Formation energy, mean nearest-neighbour distance and elastic constant C12 for crystals of two elements

Using VASP with LDA, we calculated the formation energy, mean nearest-neighbour distance and elastic constant C12 of 14 crystals of two elements, and the results are collected in the table. Unlike the other columns, the mean atomic mass comes directly from the formula, not from calculation.

| crystal | structure | mean atomic mass (u) | formation energy (eV/atom) | mean nearest-neighbour distance (Å) | C12 (GPa) |
|---|---|---|---|---|---|
| IrO2 | Pa-3 | 75 | −1.1409 | 1.9844 | 264.72 |
| HfO2 | P4_2/nmc | 70 | −3.9806 | 2.0511 | 258.26 |
| NiW2 | fluorite | 142 | 0.7830 | 2.4547 | 244.70 |
| RuO2 | Pa-3 | 44 | −1.4350 | 1.9592 | 239.23 |
| RuSi | P2_13 | 65 | −0.6693 | 2.3705 | 188.49 |
| HfN | NiAs type | 96 | −2.1815 | 2.2658 | 163.64 |
| SiC | zinc blende | 20 | −0.2658 | 1.8792 | 141.27 |
| Cu2Se | antifluorite | 69 | 0.0294 | 2.4529 | 109.27 |
| Fe2Ni | I4/mmm | 57 | 0.0174 | 2.3986 | 62.18 |
| Be5Pd | F-43m | 25 | −0.3431 | 2.2029 | 59.24 |
| Fe4P | Pm-3m | 51 | 0.4983 | 2.1646 | 57.22 |
| SiGe | P3m1 | 50 | 0.0266 | 2.3721 | 50.05 |
| Li2Se | antifluorite | 31 | −1.3095 | 2.5366 | 21.20 |
| CaLi2 | cubic Laves | 18 | −0.0135 | 3.1777 | 13.52 |

As a rule, though not always, the entries with a higher mean atomic mass also show a higher elastic constant C12. Consider Cu2Se and RuO2. Although the mean atomic mass of Cu2Se is higher (69 u against 44 u), its elastic constant C12 is lower: 109.27 GPa against 239.23 GPa. Fe4P is another exception: its mean atomic mass is higher than that of SiC (51 u vs. 20 u), yet its elastic constant C12 is lower (57.22 GPa vs. 141.27 GPa). IrO2 has the highest elastic constant C12 in the table, at 264.72 GPa, and CaLi2 the lowest, at 13.52 GPa.